**Mean nearest-neighbour distance and band gap across a set of crystals that contain germanium**

For 10 crystals that contain germanium, we calculated the mean nearest-neighbour distance and band gap with r2SCAN+D3(BJ), running the unnamed code. Here is what came out. Unlike the other columns, the mean atomic mass comes straight from the formula rather than from the calculations.

```
crystal        structure  mean nearest-neighbour distance (Å)  band gap (eV)  mean atomic mass (u)
Sc2GeTe            I-42d                                2.671            0.7                 72.54
Pd2Ru3Si3Ge2        Cmmm                                2.559            0.0                 74.56
InAgGeSe4            I-4                                2.446            1.4                 87.31
BeCu2GeTe2Se2         C2                                2.359            0.2                 77.73
V3GeS8              Immm                                2.319            0.0                 40.16
Ge3N4               P31c                                1.828            2.9                 39.13
SiGeSnN4          P2_1/m                                1.797            2.3                 39.35
Li4MgZnSiGeO8         Pm                                1.784            4.6                 21.63
Si3Ge3N8             P-6                                1.757            3.9                 29.59
GeO2            P6_3/mmc                                1.712            3.8                 34.88
```

Averaged over the 3 crystals that contain nitrogen, the band gap is 3.0 eV. The other crystals average 1.5 eV. Where the band gap is larger, the mean atomic mass is usually lower. A case that breaks the pattern is InAgGeSe4 next to V3GeS8. Its band gap is larger, 1.4 eV compared with 0.0 eV, and still its mean atomic mass is higher, 87.31 u compared with 40.16 u.